### Results for films that contain indium: surface energy and mean nearest-neighbour distance

This table gives calculated values of the surface energy and mean nearest-neighbour distance for 14 films that contain indium. All values come from PET-OMAD-S+D3(BJ) calculations run in UPET.

| crystal | crystal structure | film | surface energy (J/m²) | mean nearest-neighbour distance (Å) |
|---|---|---|---|---|
| AlIn2SbAs2(100) | Imm2 | 4.4 Å | 0.7 | 2.5434 |
| Ga4InSb5(11-20) | R3m | 8.8 Å | 0.7 | 2.6422 |
| InAs(110) | zinc blende | 17.2 Å | 0.8 | 2.6042 |
| AlGaInAs3(010) | Imm2 | 4.1 Å | 0.8 | 2.4471 |
| In2AsP(11-20) | R3m | 10.6 Å | 0.9 | 2.5480 |
| InP(11-20) | wurtzite | 10.4 Å | 0.9 | 2.5098 |
| AlGaInP3(11-20) | P3m1 | 6.0 Å | 1.1 | 2.3568 |
| YIn2N3(010) | Immm | 4.8 Å | 1.3 | 2.3009 |
| InCuO2(10-10) | R-3m | 3.8 Å | 1.4 | 1.9049 |
| ScInN2(110) | P4/mmm | 6.8 Å | 1.6 | 2.2190 |
| InN(110) | zinc blende | 10.6 Å | 1.8 | 2.1123 |
| AlGaInN3(11-20) | P3m1 | 9.8 Å | 2.0 | 1.9083 |
| InAlN2(010) | Pna2_1 | 10.0 Å | 2.3 | 1.9135 |
| YScInN3(11-20) | P3m1 | 10.1 Å | 2.7 | 2.1704 |

- Averaged over the 6 crystals that contain nitrogen, the surface energy comes to 1.9 J/m². The other crystals average 0.9 J/m².
- Crystals with a higher surface energy tend to have a smaller mean nearest-neighbour distance.
- Not every pair fits. Take YScInN3(11-20) (surface energy 2.7 J/m², mean nearest-neighbour distance 2.1704 Å) and InCuO2(10-10) (surface energy 1.4 J/m², mean nearest-neighbour distance 1.9049 Å): YScInN3(11-20) has the higher surface energy, yet its mean nearest-neighbour distance is larger.